This screening covers 17 films with (110) faces. For each crystal, the work function and surface energy were computed at the LDA level using GPAW 26.7.0.

```json
[
  {"crystal": "TaNbC2(110)", "crystal structure": "P4/mmm", "film": "6.6 Å", "work function (eV)": 3.78, "surface energy (J/m²)": 1.92},
  {"crystal": "HfC(110)", "crystal structure": "rock salt", "film": "11.3 Å", "work function (eV)": 3.96, "surface energy (J/m²)": 4.09},
  {"crystal": "TiMo(110)", "crystal structure": "C2/m", "film": "6.9 Å", "work function (eV)": 3.97, "surface energy (J/m²)": 2.77},
  {"crystal": "LuPtBi(110)", "crystal structure": "half-Heusler", "film": "6.9 Å", "work function (eV)": 4.13, "surface energy (J/m²)": 1.32},
  {"crystal": "MgAg(110)", "crystal structure": "CsCl type", "film": "6.9 Å", "work function (eV)": 4.21, "surface energy (J/m²)": 1.03},
  {"crystal": "AuSn4(110)", "crystal structure": "Ccce", "film": "11.4 Å", "work function (eV)": 4.37, "surface energy (J/m²)": 0.63},
  {"crystal": "Ti2InAg(110)", "crystal structure": "P4mm", "film": "7.0 Å", "work function (eV)": 4.42, "surface energy (J/m²)": 1.51},
  {"crystal": "CoOsSb4(110)", "crystal structure": "P2/m", "film": "5.6 Å", "work function (eV)": 4.44, "surface energy (J/m²)": 0.71},
  {"crystal": "MoSiGe(110)", "crystal structure": "I4mm", "film": "11.4 Å", "work function (eV)": 4.46, "surface energy (J/m²)": 2.28},
  {"crystal": "CoNiSiSn(110)", "crystal structure": "P4mm", "film": "6.8 Å", "work function (eV)": 4.73, "surface energy (J/m²)": 1.06},
  {"crystal": "VN(110)", "crystal structure": "zinc blende", "film": "10.8 Å", "work function (eV)": 4.83, "surface energy (J/m²)": 1.91},
  {"crystal": "AlRu(110)", "crystal structure": "CsCl type", "film": "8.4 Å", "work function (eV)": 4.93, "surface energy (J/m²)": 2.58},
  {"crystal": "Au(110)", "crystal structure": "fcc", "film": "11.4 Å", "work function (eV)": 5.00, "surface energy (J/m²)": 1.86},
  {"crystal": "CdSe(110)", "crystal structure": "rock salt", "film": "9.9 Å", "work function (eV)": 5.09, "surface energy (J/m²)": 0.71},
  {"crystal": "TiNbGa2(110)", "crystal structure": "Pmmm", "film": "4.5 Å", "work function (eV)": 5.10, "surface energy (J/m²)": 1.85},
  {"crystal": "AlAu2(110)", "crystal structure": "I4/mmm", "film": "7.0 Å", "work function (eV)": 5.11, "surface energy (J/m²)": 1.00},
  {"crystal": "Ga2CoRu(110)", "crystal structure": "P4/mmm", "film": "6.2 Å", "work function (eV)": 5.11, "surface energy (J/m²)": 2.00}
]
```

The data give no sign of a systematic connection between work function and surface energy. Compare CoOsSb4(110) and MoSiGe(110). Their work functions are 4.44 eV and 4.46 eV, nearly equal. Their surface energies are 0.71 J/m² and 2.28 J/m², clearly different.